VASP 6.6.1 calculations with PBE+U supplied the formation energy, maximum atomic spin moment and volume per atom of the 7 crystals that contain silver tabulated below. Being fixed by the formula, the mean atomic mass is listed for reference and was not calculated.

```
crystal      structure  formation energy (eV/atom)  max. spin moment of an atom (μB)  mean atomic mass (u)  volume per atom (Å³)
Li4V3Ag2F18       C2/m                      -2.849                               1.0                 27.34                  14.4
Ba5V4AgO15        R-3m                      -2.689                               0.6                 49.53                  13.6
FeAgPtF6         P-31c                      -1.734                               4.3                 52.53                  14.2
Na4Mn3Ag2O6       C2/c                      -1.461                               4.5                 37.90                  14.9
VAg3IrO5            P1                      -1.108                               1.9                 64.68                  13.7
CrNi3Ag3O8        R-3m                      -1.030                               2.8                 45.31                  12.6
EuAg3Pd2        P6_322                      -0.163                               6.7                114.74                  19.4
```

Between Li4V3Ag2F18, at -2.849 eV/atom, and EuAg3Pd2, at -0.163 eV/atom, lie all other formation energies of the table. In most cases, a crystal whose maximum atomic spin moment is larger also has a higher formation energy. Against the trend, FeAgPtF6 combines a larger maximum atomic spin moment than VAg3IrO5 (4.3 μB versus 1.9 μB) with a lower formation energy (-1.734 eV/atom versus -1.108 eV/atom). A mean formation energy of -2.215 eV/atom holds for the 3 crystals that contain vanadium. For the remaining crystals it is -1.097 eV/atom.